**Crystals of space group R32: band gap, mean nearest-neighbour distance and density**

The table below lists the band gap, mean nearest-neighbour distance and density of 9 crystals of space group R32, as calculated with r2SCAN in GPAW 26.7.0.

| crystal | band gap (eV) | mean nearest-neighbour distance (Å) | density (g/cm³) |
|---|---|---|---|
| BaAl2B2O7 | 5.257 | 1.565 | 3.00 |
| MgGeO3 | 3.783 | 1.927 | 5.00 |
| LaAl2BiO6 | 3.152 | 2.016 | 7.58 |
| Ti2TaN3 | 0.000 | 2.168 | 8.73 |
| TaNb2N3 | 0.000 | 2.223 | 10.46 |
| ZrNb5N6 | 0.000 | 2.197 | 8.18 |
| Au5Sn | 0.000 | 2.945 | 16.44 |
| Ta2NbN3 | 0.000 | 2.221 | 12.73 |
| Ni3Se2 | 0.000 | 2.358 | 7.45 |

The mean nearest-neighbour distance ranges from 1.565 Å for BaAl2B2O7 to 2.945 Å for Au5Sn. On the whole, the crystals with the larger mean nearest-neighbour distance are those with the smaller band gap.